Volume per atom and density of crystals of two elements

For 7 crystals of two elements, I calculated volume per atom and density with SevenNet-l3i5 in SevenNet 0.13.0, and the table collects them. Mean atomic masses are taken from the formulas rather than calculated.

```
crystal,structure,volume per atom (Å³),mean atomic mass (u),density (g/cm³)
WN,NiAs type,10.15,99,16.2
CoIr,P-3m1,13.00,126,16.0
CuAu2,P-3m1,16.35,152,15.5
Pt2Ge,I4/mmm,17.39,154,14.7
Nb3Os,Pm-3n,17.36,117,11.2
Nb5P6,P6_3/mcm,16.62,59,5.9
Mg7Ti,P-6m2,22.00,27,2.1
```

In general, a higher density goes with a smaller volume per atom in this table. An exception shows up with Pt2Ge, whose density of 14.7 g/cm³ is higher than that of Nb5P6 (5.9 g/cm³). Its volume per atom, 17.39 Å³, is nonetheless larger than the 16.62 Å³ of Nb5P6. Although Pt2Ge has the larger volume per atom, it is still denser than Nb5P6, because its atoms are heavier on average: 154 u against 59 u. Density is mean atomic mass over volume per atom, so the heavier atoms more than make up for the extra space.